For 6 crystals of space group Cm that contain nitrogen we calculated the band gap and formation energy with PBE, using GPAW, and the results are collected in the following table. The mean atomic mass in the table is not a result of the calculations. It follows directly from the formula.

| crystal | mean atomic mass (u) | band gap (eV) | formation energy (eV/atom) |
|---|---|---|---|
| HfMo2N3 | 68.74 | 0.00 | -0.73 |
| B5AsP2N2 | 21.89 | 0.16 | -0.21 |
| AlIn3P2N2 | 57.68 | 0.00 | -0.14 |
| Al3In5N8 | 47.94 | 0.84 | -0.39 |
| ScAl3N4 | 22.74 | 3.58 | -1.36 |
| W5Mo3N8 | 82.44 | 0.00 | -0.29 |

Crystals with a larger band gap mostly have a lower mean atomic mass. Al3In5N8 and B5AsP2N2 go against this. Although Al3In5N8 has the larger band gap of the two, 0.84 eV against 0.16 eV, its mean atomic mass is higher, 47.94 u against 21.89 u. The 3 crystals that contain aluminium have a mean band gap of 1.47 eV, the others one of 0.05 eV.